## Films with (11-20) faces that contain palladium compared by density of states near the Fermi level and work function

Using VASP 6.6.1 and r2SCAN, I worked out the density of states near the Fermi level and work function of 6 films with (11-20) faces that contain palladium. The results are gathered in the table. The atomic positions and cells had been relaxed with PBE before I ran these calculations.

```
crystal         crystal structure   film  DOS within 0.2 eV of the Fermi level (states/eV per atom)  work function (eV)
PdRuSi4(11-20)               R-3m  8.1 Å                                                      0.408               4.683
AgAu2Pd(11-20)              P-6m2  7.2 Å                                                      0.489               4.737
FePd(11-20)                  R-3m  6.8 Å                                                      0.803               4.342
CoNiPd(11-20)                P3m1  3.9 Å                                                      0.913               4.428
Co2Pd(11-20)            CdI2 type  3.9 Å                                                      0.946               4.474
PdPt(11-20)                  R-3m  7.0 Å                                                      1.717               4.855
```

The work function tells me little about the density of states near the Fermi level here. The two do not seem to be related in any clear way. Of all the crystals in the table, PdPt(11-20) has the largest work function, 4.855 eV. The smallest work function, 4.342 eV, belongs to FePd(11-20).